Using PBE in VASP, we obtain the refractive index, static permittivity, Young's modulus and bulk modulus of 7 crystals that contain scandium. The table below lists the results.

| crystal | long-wavelength refractive index | static relative permittivity | Young's modulus (GPa) | bulk modulus (GPa) |
|---|---|---|---|---|
| ScAlInN3 (P3m1) | 2.9 | 37.71 | 289.02 | 197.25 |
| YScAlInN4 (Cm) | 2.5 | 12.57 | 119.41 | 130.86 |
| Sc3CuTeSeS3 (P-6) | 2.5 | 10.45 | 11.79 | 41.25 |
| ScAl5N6 (R3) | 2.2 | 10.08 | 245.89 | 179.01 |
| Sc2SnPbO6 (R-3) | 2.2 | 21.34 | 146.88 | 122.30 |
| MgSc4ZnO8 (F-43m) | 2.1 | 16.77 | 190.53 | 145.92 |
| BaScAlB2O7 (R3) | 1.6 | 6.58 | 59.91 | 77.24 |

The bulk modulus and the Young's modulus largely go together: a higher bulk modulus usually comes with a higher Young's modulus. The tendency does not hold for YScAlInN4 and Sc2SnPbO6. With 130.86 GPa against 122.30 GPa, YScAlInN4 has the higher bulk modulus, yet its Young's modulus is lower: 119.41 GPa against 146.88 GPa. ScAlInN3 has the highest Young's modulus in the table, 289.02 GPa, and Sc3CuTeSeS3 has the lowest, 11.79 GPa. Splitting the table, we find a mean Young's modulus of 218.11 GPa for the 3 crystals that contain nitrogen and of 102.28 GPa for the rest.